## Results for crystals with the zinc-blende structure that contain nitrogen: mean nearest-neighbour distance, density and band gap

The mean nearest-neighbour distance, density and band gap in the following table are calculated values. They were obtained with WC in GPAW for 6 crystals with the zinc-blende structure that contain nitrogen. The column with the mean atomic mass was not calculated in the simulations but taken from the formula of each crystal.

```json
[
  {"crystal": "VN", "mean nearest-neighbour distance (Å)": 1.90, "density (g/cm³)": 5.1, "mean atomic mass (u)": 32.47, "band gap (eV)": 0.0},
  {"crystal": "InN", "mean nearest-neighbour distance (Å)": 2.16, "density (g/cm³)": 6.9, "mean atomic mass (u)": 64.41, "band gap (eV)": 0.0},
  {"crystal": "BN", "mean nearest-neighbour distance (Å)": 1.56, "density (g/cm³)": 3.5, "mean atomic mass (u)": 12.41, "band gap (eV)": 4.4},
  {"crystal": "GaN", "mean nearest-neighbour distance (Å)": 1.97, "density (g/cm³)": 5.9, "mean atomic mass (u)": 41.87, "band gap (eV)": 1.6},
  {"crystal": "ScN", "mean nearest-neighbour distance (Å)": 2.10, "density (g/cm³)": 3.5, "mean atomic mass (u)": 29.48, "band gap (eV)": 2.3},
  {"crystal": "AlN", "mean nearest-neighbour distance (Å)": 1.90, "density (g/cm³)": 3.2, "mean atomic mass (u)": 20.49, "band gap (eV)": 3.2}
]
```

If you compare the mean atomic mass and the band gap column, you will see that a higher mean atomic mass mostly goes with a smaller band gap. GaN and VN go against this tendency. The mean atomic mass is 41.87 u for GaN and 32.47 u for VN, so it is higher for GaN, but the band gap of GaN is larger: 1.6 eV compared with 0.0 eV. Look at the series BN 4.4 eV, AlN 3.2 eV, GaN 1.6 eV, InN 0.0 eV. One element goes down its group from left to right, and the band gap decreases every time.